This table gathers calculated minimum optical phonon frequency, mean nearest-neighbour distance and formation energy for 10 crystals that contain niobium. The calculations were done in UPET 0.3.1 with PET-OMAD-S.

| crystal | structure | min. optical phonon at Γ (cm⁻¹) | mean nearest-neighbour distance (Å) | formation energy (eV/atom) |
|---|---|---|---|---|
| TaNbRu2 | Heusler | 133.1 | 2.718 | -0.23 |
| ZrNbV4 | Cm | 88.6 | 2.630 | 0.02 |
| ZrNbPd2Si4 | Pm | 75.6 | 2.503 | -0.55 |
| Hf3Nb2N5 | C2/m | 73.8 | 2.195 | -1.65 |
| HfNb2MoAs4 | Pmm2 | 59.6 | 2.601 | -0.70 |
| TiTa2NbSi4 | Pmm2 | 59.4 | 2.615 | -0.44 |
| Ta3Nb | Cmmm | 48.9 | 2.838 | 0.00 |
| TaNbCN | Amm2 | -63.0 | 2.172 | -0.93 |
| Ca2TiNbSe6 | P-3m1 | -83.3 | 2.654 | -1.16 |
| TiNb7N8 | Cmmm | -172.3 | 2.152 | -1.28 |

Of the crystals in the table, ZrNbV4 has the highest formation energy, at 0.02 eV/atom, and Hf3Nb2N5 has the lowest formation energy, at -1.65 eV/atom. The formation energy and the mean nearest-neighbour distance mostly rise together here. Not every pair fits. ZrNbPd2Si4 has a formation energy of -0.55 eV/atom and Ca2TiNbSe6 one of -1.16 eV/atom, so the formation energy of ZrNbPd2Si4 is higher, but the mean nearest-neighbour distance of ZrNbPd2Si4 is smaller: 2.503 Å, compared with 2.654 Å for Ca2TiNbSe6. Taking only the 3 crystals that contain nitrogen, we get a mean formation energy of -1.29 eV/atom. The other crystals give -0.44 eV/atom.

When a phonon frequency in this table has a minus sign, it is an imaginary frequency. That is a sign that the structure, as given, is not stable.